The gap between filled and empty levels and maximum atomic spin moment of 7 point defects in crystals that contain oxygen are listed in the table below. All values were calculated with mBJ in VASP 6.6.1. Prior to these calculations, the structures were relaxed with LDA.

| crystal | crystal structure | defect | gap between filled and empty levels (eV) | max. spin moment of an atom (μB) |
|---|---|---|---|---|
| SrTiO3 | I4/mcm | 16.7% N | 0.000 | 0.71 |
| Mg2TiGeO6 | R3 | Ti interstitial, cell of 41 atoms | 0.000 | 0.61 |
| Mg2Zn3O5 | Cm | Ag-doped, cell of 30 atoms | 0.333 | 0.37 |
| Mg3Zn5O8 | Amm2 | 20% Ni | 1.908 | 1.80 |
| In2Si2O7 | C2/m | 14.3% N | 3.487 | 0.60 |
| LiAlC2O6 | R-3 | P-doped, cell of 40 atoms | 3.798 | 0.44 |
| HfSn3O8 | C2/m | N-doped, cell of 24 atoms | 3.812 | 0.64 |

The gap between filled and empty levels of the Ti interstitial in Mg2TiGeO6 is 0.000 eV, that of In2Si2O7 with 14.3% N is 3.487 eV, although their maximum atomic spin moments are close, at 0.61 μB and 0.60 μB. A clear correlation between maximum atomic spin moment and gap between filled and empty levels is not found in the present data. When the table is divided into the 3 crystals that contain magnesium and the others, mean gaps between filled and empty levels of 0.747 eV and 2.774 eV are found, respectively.